**Single layers: ionisation energy, electron affinity and minimum direct gap**

For 8 single layers, the table gives the ionisation energy, electron affinity and minimum direct gap. The calculations used r2SCAN as implemented in VASP 6.6.1. The structures used here had been relaxed with PBEsol.

```
crystal    ionisation energy (eV)  electron affinity (eV)  minimum direct gap (eV)
CaMg2Cl6                      8.6                     2.4                     6.25
CaMg2Br6                      7.8                     2.4                     5.35
Ti2SeS3                       6.5                     5.9                     0.72
In4Se5S                       6.5                     5.8                     0.77
InSe                          6.3                     4.1                     2.20
Hf4TiSe10                     5.6                     5.3                     0.30
SbAsTe2Se                     4.9                     4.0                     0.94
SnSe                          4.3                     3.2                     1.02
```

In general, a larger minimum direct gap goes with a smaller electron affinity, with some exceptions. Compare Ti2SeS3 and Hf4TiSe10. The minimum direct gap is 0.72 eV for Ti2SeS3 and 0.30 eV for Hf4TiSe10. The electron affinity of Ti2SeS3, 5.9 eV, is nevertheless larger than that of Hf4TiSe10, 5.3 eV.